Table of net spin moments per atom for crystals that contain strontium

The table below lists the net spin moments per atom of 14 crystals that contain strontium, calculated with HSE06 in VASP 6.6.1. The geometries come from an earlier relaxation with PBEsol. Values of the mean atomic mass come from the chemical formula alone and are not outputs of the calculations.

| crystal | structure | net moment per atom (μB) | mean atomic mass (u) |
|---|---|---|---|
| SrEuAsI | R3m | 1.75 | 110.35 |
| Sr2VSnS6 | P-3m1 | 0.10 | 53.73 |
| Sr2CoWO6 | Fm-3m | 0.30 | 51.40 |
| Sr2NiWO6 | Fm-3m | 0.20 | 51.38 |
| Sr2RuSnO6 | I4/m | 0.20 | 49.10 |
| Sr2RuSnO6 | P4/mcc | 0.20 | 49.10 |
| Sr2NbRuO6 | P4/mmm | 0.12 | 46.52 |
| SrEu2P2O8 | R-3m | 1.08 | 44.73 |
| SrNiO2 | Cmcm | 0.00 | 44.58 |
| SrNiO2 | P4/mmm | 0.00 | 44.58 |
| SrCrO2 | P4/mmm | 1.00 | 42.90 |
| SrMnO3 | cubic perovskite | 0.60 | 38.11 |
| Sr2TiMnO6 | P4/mmm | 0.30 | 37.40 |
| SrTiFe2O6 | R3 | 0.00 | 34.32 |

Within this set, the mean atomic mass does not follow the net spin moment per atom in any recognizable way.